### Table of formation energy and band gap for crystals of space group I-4m2 that contain tellurium

We calculated the formation energy and band gap of 13 crystals of space group I-4m2 that contain tellurium with PBEsol in Quantum ESPRESSO. The results are collected in the table. The mean atomic mass is not a calculated result but follows directly from the formula.

```json
[
  {"crystal": "Mg5TeS4", "formation energy (eV/atom)": -1.27, "band gap (eV)": 1.573, "mean atomic mass (u)": 37.74},
  {"crystal": "Zn5TeSe2S2", "formation energy (eV/atom)": -0.64, "band gap (eV)": 1.085, "mean atomic mass (u)": 67.66},
  {"crystal": "Mg3Te2Se", "formation energy (eV/atom)": -0.94, "band gap (eV)": 2.083, "mean atomic mass (u)": 67.85},
  {"crystal": "Zn5TeSe4", "formation energy (eV/atom)": -0.60, "band gap (eV)": 0.988, "mean atomic mass (u)": 77.04},
  {"crystal": "Cd5TeS4", "formation energy (eV/atom)": -0.55, "band gap (eV)": 0.426, "mean atomic mass (u)": 81.79},
  {"crystal": "Ga2GeTe4", "formation energy (eV/atom)": -0.07, "band gap (eV)": 0.000, "mean atomic mass (u)": 103.21},
  {"crystal": "Zn3Hg2Te5", "formation energy (eV/atom)": -0.27, "band gap (eV)": 0.190, "mean atomic mass (u)": 123.53},
  {"crystal": "SnSb2Te4", "formation energy (eV/atom)": -0.07, "band gap (eV)": 0.000, "mean atomic mass (u)": 124.66},
  {"crystal": "Pb5TeS4", "formation energy (eV/atom)": -0.26, "band gap (eV)": 0.386, "mean atomic mass (u)": 129.18},
  {"crystal": "Hg5TeSe2S2", "formation energy (eV/atom)": -0.16, "band gap (eV)": 0.000, "mean atomic mass (u)": 135.26},
  {"crystal": "SnBiSbTe4", "formation energy (eV/atom)": -0.09, "band gap (eV)": 0.000, "mean atomic mass (u)": 137.12},
  {"crystal": "Hg5TeSe4", "formation energy (eV/atom)": -0.17, "band gap (eV)": 0.000, "mean atomic mass (u)": 144.64},
  {"crystal": "CdHg4Te5", "formation energy (eV/atom)": -0.17, "band gap (eV)": 0.000, "mean atomic mass (u)": 155.28}
]
```

The band gap and the formation energy tend to run in opposite directions: a larger band gap usually comes with a lower formation energy. Mg3Te2Se does not follow this tendency: its band gap is larger than that of Mg5TeS4 (2.083 eV compared with 1.573 eV), yet its formation energy is higher (-0.94 eV/atom compared with -1.27 eV/atom).